### A table of crystals of space group C2/m that contain oxygen with their formation energy and refractive index

We calculated the formation energy and refractive index of 9 crystals of space group C2/m that contain oxygen with r2SCAN in the unnamed plane-wave code, and the table collects the results.

```
crystal     formation energy (eV/atom)  long-wavelength refractive index
In2O3                          -1.7508                             2.119
Si3CO8                         -1.9054                             1.986
Al2Ga2GeO8                     -2.4807                             1.816
La2YCu3O6                      -2.5242                             2.146
NbGaO4                         -2.5672                             2.053
TaGaO4                         -2.6754                             1.987
Sc2Ge2O7                       -2.7681                             1.891
YNbO4                          -3.3546                             1.994
Ba2LaTaO6                      -3.3768                             2.077
```

Among these crystals, Al2Ga2GeO8 has the lowest refractive index, 1.816, while that of La2YCu3O6 is highest, 2.146. No clear link between refractive index and formation energy can be seen in these values. Si3CO8 and YNbO4 show that a similar refractive index need not mean a similar formation energy. The refractive indices are 1.986 and 1.994, the formation energies -1.9054 eV/atom and -3.3546 eV/atom.